Using r2SCAN+rVV10 in VASP, we calculated the density and volume per atom of 10 crystals of space group R-3m, and the results are collected in the table below. The mean atomic mass needs no calculation of this kind, as it follows from the formula alone.

\begin{tabular}{lrrr}
\hline
crystal & density (g/cm³) & volume per atom (Å³) & mean atomic mass (u) \\
\hline
Mg2GeSe3 & 3.8 & 26.00 & 59.7 \\
LaAgS2 & 5.7 & 22.83 & 77.7 \\
CaIrN2 & 9.4 & 11.55 & 65.1 \\
SiF & 3.4 & 11.52 & 23.5 \\
Bi & 9.7 & 35.74 & 209.0 \\
ScAlH6 & 2.2 & 7.35 & 9.7 \\
BAsI6 & 3.9 & 45.15 & 105.9 \\
B & 2.5 & 7.21 & 10.8 \\
Li2TlH3 & 3.2 & 18.88 & 36.9 \\
GeSnH6 & 4.3 & 9.42 & 24.7 \\
\hline
\end{tabular}

For density, Bi sits at the upper end of the table with 9.7 g/cm³ and ScAlH6 at the lower end with 2.2 g/cm³. As a loose trend, the mean atomic mass is higher in those crystals whose density is higher. One pair that breaks the pattern is CaIrN2 and BAsI6. Although CaIrN2 has a higher density (9.4 g/cm³, compared with 3.9 g/cm³ for BAsI6), its mean atomic mass is lower (65.1 u, compared with 105.9 u). One might expect the crystal with heavier atoms to be denser, but BAsI6 is less dense than CaIrN2. Its atoms occupy 45.15 Å³ each, against 11.55 Å³, and since density is mass per volume, that difference decides the matter.